## Survey of films with (010) faces: electron affinity, ionisation energy and band gap

The table lists the electron affinity, ionisation energy and band gap of 10 films with (010) faces, all calculated with LDA in CP2K. Before these calculations, all structures were relaxed with a different method, PBE.

```
crystal           crystal structure    film  electron affinity (eV)  ionisation energy (eV)  band gap (eV)
TiSiO4(010)                    Cmmm   9.5 Å                     7.4                    7.83           0.44
SnSiO4(010)                    Cmmm  13.0 Å                     6.6                    7.80           1.25
AlGa2P3(010)                   Imm2   5.8 Å                     5.4                    5.72           0.35
Al4As3P(010)                     Cm  10.0 Å                     4.6                    5.48           0.85
In2Te2S(010)                     Cm   6.4 Å                     4.3                    5.40           1.11
ScAl3N4(010)                     Cm   8.1 Å                     2.7                    5.16           2.46
BiSb3Te4Se2(010)                 Cm   6.3 Å                     4.5                    5.08           0.59
Ge5Te3SeS(010)                   Cm   8.2 Å                     4.2                    5.08           0.87
GeSnN2(010)                    Ima2   7.8 Å                     3.8                    5.06           1.25
ZrO2(010)                    P2_1/c   5.2 Å                     1.9                    4.23           2.29
```

- The band gap and the electron affinity tend to move in opposite directions: a larger band gap usually comes with a smaller electron affinity.
- SnSiO4(010) and BiSb3Te4Se2(010) go against the tendency. With 1.25 eV against 0.59 eV, the band gap of SnSiO4(010) is larger, while its electron affinity, 6.6 eV, is larger than that of BiSb3Te4Se2(010), 4.5 eV.
- The largest band gap belongs to ScAl3N4(010) (2.46 eV), the smallest band gap to AlGa2P3(010) (0.35 eV).